Computed formation energy and mean nearest-neighbour distance of crystals with the cubic perovskite structure

The values of formation energy and mean nearest-neighbour distance below were calculated, not measured. They cover 10 crystals with the cubic perovskite structure and were obtained with PET-MAD-S 1.6 in UPET. The mean atomic mass is not a result of the calculations. It follows from the formula.

```json
[
  {"crystal": "CsCdF3", "formation energy (eV/atom)": -2.75, "mean atomic mass (u)": 60, "mean nearest-neighbour distance (Å)": 2.422},
  {"crystal": "CsCdBr3", "formation energy (eV/atom)": -1.59, "mean atomic mass (u)": 97, "mean nearest-neighbour distance (Å)": 2.996},
  {"crystal": "CsZnF3", "formation energy (eV/atom)": -2.77, "mean atomic mass (u)": 51, "mean nearest-neighbour distance (Å)": 2.281},
  {"crystal": "ZnAgF3", "formation energy (eV/atom)": -2.02, "mean atomic mass (u)": 46, "mean nearest-neighbour distance (Å)": 2.156},
  {"crystal": "CsCaF3", "formation energy (eV/atom)": -3.77, "mean atomic mass (u)": 46, "mean nearest-neighbour distance (Å)": 2.445},
  {"crystal": "LiSrH3", "formation energy (eV/atom)": -0.59, "mean atomic mass (u)": 20, "mean nearest-neighbour distance (Å)": 2.058},
  {"crystal": "CsScBr3", "formation energy (eV/atom)": -1.96, "mean atomic mass (u)": 84, "mean nearest-neighbour distance (Å)": 2.941},
  {"crystal": "KHgCl3", "formation energy (eV/atom)": -1.34, "mean atomic mass (u)": 69, "mean nearest-neighbour distance (Å)": 2.852},
  {"crystal": "NaMgF3", "formation energy (eV/atom)": -3.49, "mean atomic mass (u)": 21, "mean nearest-neighbour distance (Å)": 2.104},
  {"crystal": "CsHgF3", "formation energy (eV/atom)": -2.23, "mean atomic mass (u)": 78, "mean nearest-neighbour distance (Å)": 2.483}
]
```

The largest mean nearest-neighbour distance belongs to CsCdBr3. The smallest belongs to LiSrH3. The mean atomic mass and the mean nearest-neighbour distance tend to rise together.

The tendency does not hold for CsZnF3 and CsCaF3. CsZnF3 has a higher mean atomic mass (51 u vs. 46 u). Its mean nearest-neighbour distance is nonetheless smaller (2.281 Å vs. 2.445 Å). Each step down the group in CsZnF3 2.281 Å, CsCdF3 2.422 Å, CsHgF3 2.483 Å brings a rise in the mean nearest-neighbour distance.